**Table of Fermi velocity and volume per atom for crystals of space group P4/mmm**

Using CP2K with PBEsol, I obtained the Fermi velocity and volume per atom of 12 crystals of space group P4/mmm, listed in the table below.

```
crystal   mean Fermi velocity (×10⁵ m/s)  volume per atom (Å³)
LiPb                                13.7                 22.68
PtGeTeSe                            10.0                 21.37
NaAs                                11.1                 20.01
InAu                                11.2                 19.98
ZrAg                                 5.3                 19.09
HfZn2Ga                              7.4                 15.82
NbCo2Ir                              3.2                 12.74
NbCo2Rh                              3.2                 12.53
NiCu2Pt                              2.6                 12.18
NiRu                                 3.9                 11.99
TiNbC2                               6.5                 10.50
WMoN2                                6.0                  9.99
```

The Fermi velocity and the volume per atom mostly rise together in this table: a higher Fermi velocity usually goes with a larger volume per atom. The tendency does not hold for TiNbC2 and NbCo2Ir. The Fermi velocity of TiNbC2 is higher (6.5 ×10⁵ m/s, against 3.2 ×10⁵ m/s for NbCo2Ir). Its volume per atom is smaller (10.50 Å³, against 12.74 Å³). The lowest Fermi velocity in this set is that of NiCu2Pt (2.6 ×10⁵ m/s), and the highest is that of LiPb (13.7 ×10⁵ m/s).